A table of mean nearest-neighbour distance and elastic constant C44 for crystals of space group P4_2/mmc

Here we have 9 crystals of space group P4_2/mmc, and for each one the mean nearest-neighbour distance and elastic constant C44 were calculated with r2SCAN, using the unnamed code.

| crystal | mean nearest-neighbour distance (Å) | C44 (GPa) |
|---|---|---|
| SnSe | 2.81 | 4.0 |
| NiSe | 2.31 | 5.8 |
| PdSe | 2.45 | 7.7 |
| CuO | 1.93 | 9.7 |
| PtSe | 2.44 | 18.4 |
| LiCuS | 2.41 | 44.9 |
| NiO | 1.87 | 45.4 |
| TaW3 | 2.62 | 73.7 |
| ReW3 | 2.58 | 107.9 |

Sorting by mean nearest-neighbour distance leaves the elastic constants C44 scattered, so for this set there is no clear link between them. For NiSe 2.31 Å, PdSe 2.45 Å, PtSe 2.44 Å, where one element moves down a group and nothing else changes, the mean nearest-neighbour distance is not monotonic.